In this experiment 12 films with (111) faces were calculated with HSE06@PBE in GPAW, and their band gap, electron affinity and ionisation energy are set out below. The crystal structures had been relaxed beforehand with PBE.

| crystal | crystal structure | film | band gap (eV) | electron affinity (eV) | ionisation energy (eV) |
|---|---|---|---|---|---|
| C(111) | diamond | 18.6 Å, H-capped | 3.26 | 0.71 | 3.97 |
| SrF2(111) | fluorite | 10.1 Å | 8.31 | 1.17 | 9.48 |
| CaF2(111) | – | 13 Å, F at the surface | 8.67 | 1.19 | 9.86 |
| PbF2(111) | fluorite | 6.9 Å | 5.81 | 1.96 | 7.77 |
| Mg2Ge(111) | antifluorite | 11.1 Å | 0.96 | 2.57 | 3.53 |
| Ca2ClF3(111) | – | 13 Å, Cl at the surface | 6.82 | 2.78 | 9.60 |
| Si(111) | diamond | 12.6 Å, H-capped | 1.60 | 3.51 | 5.11 |
| K2PtCl6(111) | Fm-3m | 11.5 Å | 3.35 | 4.48 | 7.84 |
| K2PtBr6(111) | Fm-3m | 12.2 Å | 2.37 | 4.75 | 7.11 |
| Cs2SnI6(111) | Fm-3m | 7.0 Å | 1.45 | 4.96 | 6.41 |
| CdF2(111) | fluorite | 19.0 Å | 4.99 | 4.98 | 9.97 |
| Cs2PbCl6(111) | Fm-3m | 12.5 Å | 2.69 | 5.31 | 8.00 |

On the whole, the ionisation energy is higher where the band gap is larger. A departure from this is found for SrF2(111) and CdF2(111). Although the band gap of SrF2(111) is larger (8.31 eV versus 4.99 eV), its ionisation energy is lower (9.48 eV versus 9.97 eV). CdF2(111) shows the highest ionisation energy in the table (9.97 eV), Mg2Ge(111) the lowest (3.53 eV).